**Formation energy and mean nearest-neighbour distance across crystals that contain nickel**

For 12 crystals that contain nickel, formation energy and mean nearest-neighbour distance were calculated with LDA, using SIESTA 5.4.2. The results are tabulated below.

| crystal | formation energy (eV/atom) | mean nearest-neighbour distance (Å) |
|---|---|---|
| CoNiSi4 (P4/mmm) | -0.56 | 2.289 |
| Ni2Pt2SiGe3 (Pm) | -0.44 | 2.379 |
| Co5Ni2Si2Ge2 (P3m1) | -0.37 | 2.295 |
| Ni2SeO (R-3m) | -0.36 | 2.170 |
| Zn4NiCu3 (I4/mmm) | -0.17 | 2.500 |
| NiRhAs2Se6 (C2) | -0.16 | 2.439 |
| V13Ni3 (P4/mmm) | -0.08 | 2.504 |
| Fe2CoNi (P2/m) | 0.04 | 2.413 |
| NiAu2Sn (P4/mmm) | 0.07 | 2.788 |
| AlNiCu (half-Heusler) | 0.09 | 2.355 |
| InCoNiCu (F-43m) | 0.18 | 2.531 |
| NiSnSb2 (R3m) | 0.21 | 2.533 |

The table shows a tendency for mean nearest-neighbour distance to follow formation energy. Crystals with a higher formation energy mostly have a larger mean nearest-neighbour distance. An exception: AlNiCu has a higher formation energy than Zn4NiCu3 (0.09 eV/atom, -0.17 eV/atom), while its mean nearest-neighbour distance of 2.355 Å is smaller than the 2.500 Å of Zn4NiCu3. Ni2SeO is also an exception: it has the higher formation energy (-0.36 eV/atom against -0.44 eV/atom for Ni2Pt2SiGe3), yet its mean nearest-neighbour distance is smaller, at 2.170 Å against 2.379 Å. For the 3 crystals that contain silicon, the mean formation energy comes to -0.46 eV/atom. The other crystals give -0.02 eV/atom.